I ran PBE calculations in VASP for 9 crystals of the Cu3Au type, and the table collects their mean nearest-neighbour distance, product of resistivity and mean free path and Drude plasma energy.

\begin{tabular}{lrrr}
\hline
crystal & mean nearest-neighbour distance (Å) & resistivity × mean free path (×10⁻¹⁶ Ω m²) & Drude plasma energy (eV) \\
\hline
CaPb3 & 3.5117 & 20.7 & 4.576 \\
Sr3Ca & 4.1741 & 20.3 & 2.149 \\
Ca3La & 3.8835 & 15.0 & 2.664 \\
ScAl3 & 2.9034 & 13.3 & 5.696 \\
LiAu3 & 2.8682 & 12.3 & 6.370 \\
LuTl3 & 3.3629 & 10.7 & 6.649 \\
CuAu3 & 2.8603 & 10.4 & 7.138 \\
AgAu3 & 2.9332 & 9.8 & 7.970 \\
NiW3 & 2.7611 & 6.6 & 6.678 \\
\hline
\end{tabular}

I see a general tendency for a larger mean nearest-neighbour distance to go with a larger product of resistivity and mean free path. One case against the trend: for LuTl3 the mean nearest-neighbour distance is 3.3629 Å and the product of resistivity and mean free path is 10.7 ×10⁻¹⁶ Ω m², for ScAl3 the mean nearest-neighbour distance is 2.9034 Å and the product of resistivity and mean free path is 13.3 ×10⁻¹⁶ Ω m². The larger mean nearest-neighbour distance here comes with the smaller product of resistivity and mean free path. Of all entries, Sr3Ca has the largest mean nearest-neighbour distance, at 4.1741 Å, and NiW3 has the smallest, at 2.7611 Å.